This table gives calculated values of the formation energy, shear modulus, minimum optical phonon frequency and maximum zone-centre phonon frequency without LO shift for 15 crystals that contain copper. All calculations were carried out with MACE-MPA-0 in MACE 0.3.16.

| crystal | structure | formation energy (eV/atom) | shear modulus (GPa) | min. optical phonon at Γ (cm⁻¹) | max. phonon at Γ, no LO shift (cm⁻¹) |
|---|---|---|---|---|---|
| AlGa3Cu4O8 | P-3m1 | -1.6437 | 58.54 | 32.04 | 717.42 |
| ZnCuGe2O6 | R3 | -1.4115 | 74.62 | 120.83 | 634.27 |
| In2Cu2O5 | P6_3/mmc | -1.0874 | 25.44 | -173.42 | 621.43 |
| CuSn5O6 | Cm | -1.2880 | 9.74 | 38.22 | 450.56 |
| CuBiO2 | Pnma | -0.8474 | 17.81 | 16.01 | 419.37 |
| ErCoCuB2 | I-4m2 | -0.3499 | 88.20 | 117.52 | 368.74 |
| TaAl2Cu | I-4m2 | -0.1506 | 45.91 | 110.03 | 341.88 |
| Cu4SeS3 | P3m1 | -0.1757 | 19.55 | 24.25 | 298.45 |
| MgGaCu2 | I-4m2 | -0.1110 | 24.36 | 112.73 | 278.78 |
| AlNiCuRh | F-43m | -0.3617 | 30.48 | 140.99 | 269.86 |
| Ni2CuSn | Ama2 | -0.1225 | 52.02 | 81.61 | 226.12 |
| CoCuPtMo9 | P4mm | 0.0925 | 46.42 | 65.22 | 212.14 |
| Cu3AuSn4 | P2/m | -0.0610 | 21.75 | 30.40 | 205.37 |
| InCuPt | half-Heusler | -0.1286 | 9.54 | 101.22 | 192.74 |
| CoCu3Sb2 | P4mm | 0.0673 | 33.47 | 77.10 | 184.34 |

Crystals with a higher maximum zone-centre phonon frequency without LO shift tend to have a lower formation energy, although the trend is not perfect. The trend does not hold everywhere. Compare TaAl2Cu and AlNiCuRh, with a maximum zone-centre phonon frequency without LO shift of 341.88 cm⁻¹ and 269.86 cm⁻¹ respectively. Although TaAl2Cu has the higher maximum zone-centre phonon frequency without LO shift, its formation energy of -0.1506 eV/atom is higher than the -0.3617 eV/atom found for AlNiCuRh. The same is true of MgGaCu2 and InCuPt. With a maximum zone-centre phonon frequency without LO shift of 278.78 cm⁻¹, MgGaCu2 sits above InCuPt at 192.74 cm⁻¹, yet the formation energy of MgGaCu2 (-0.1110 eV/atom) is higher than that of InCuPt (-0.1286 eV/atom). At the top of the range for maximum zone-centre phonon frequency without LO shift is AlGa3Cu4O8, with 717.42 cm⁻¹. At the bottom is CoCu3Sb2, with 184.34 cm⁻¹. In the table of phonon frequencies, a negative value is the usual way of writing an imaginary frequency. An imaginary frequency means that the structure is not stable in this form. These results do not show whether each crystal can be made, and a number of them are purely hypothetical.